A table of outward shift of the neighbours and density of states near the Fermi level for point defects in crystals that contain molybdenum

The table lists the outward shift of the neighbours and density of states near the Fermi level of 7 point defects in crystals that contain molybdenum, calculated with GFN1-xTB in tblite.

| crystal | crystal structure | defect | mean outward shift of neighbours (Å) | DOS within 0.4 eV of the Fermi level (states/eV per atom) |
|---|---|---|---|---|
| NbMo3Se3S5 | P3m1 | Se vacancy (site 1 of 3), cell of 35 atoms | −0.16 | 0.3 |
| NbWMo2S8 | Pmm2 | Nb-on-Mo antisite (site 1 of 2), cell of 24 atoms | −0.02 | 0.5 |
| NbW2MoS8 | P3m1 | S vacancy (site 3 of 8), cell of 35 atoms | −0.11 | 0.3 |
| TaMo3Se2S6 | Imm2 | Se vacancy, cell of 23 atoms | −0.14 | 0.4 |
| NbMoS4 | P-6m2 | Nb-on-Mo antisite, cell of 24 atoms | −0.01 | 0.7 |
| VWMo2S8 | Cm | W-on-Mo antisite (site 1 of 2), cell of 24 atoms | −0.02 | 0.4 |
| TaWMo2Se8 | P-6m2 | W-on-Mo antisite, cell of 36 atoms | −0.04 | 0.3 |

As a tendency, the outward shift of the neighbours increases with the density of states near the Fermi level, so crystals with a higher density of states near the Fermi level mostly show a larger outward shift of the neighbours. An exception is the Se vacancy in TaMo3Se2S6, whose density of states near the Fermi level of 0.4 states/eV per atom is higher than that of the W-on-Mo antisite in TaWMo2Se8 (0.3 states/eV per atom), while its outward shift of the neighbours, −0.14 Å, is smaller than that of the W-on-Mo antisite in TaWMo2Se8, −0.04 Å. The outward shift of the neighbours ranges from −0.16 Å for the Se vacancy in NbMo3Se3S5 to −0.01 Å for the Nb-on-Mo antisite in NbMoS4. On average, the outward shift of the neighbours is −0.11 Å for the 3 crystals that contain selenium and −0.04 Å for the rest.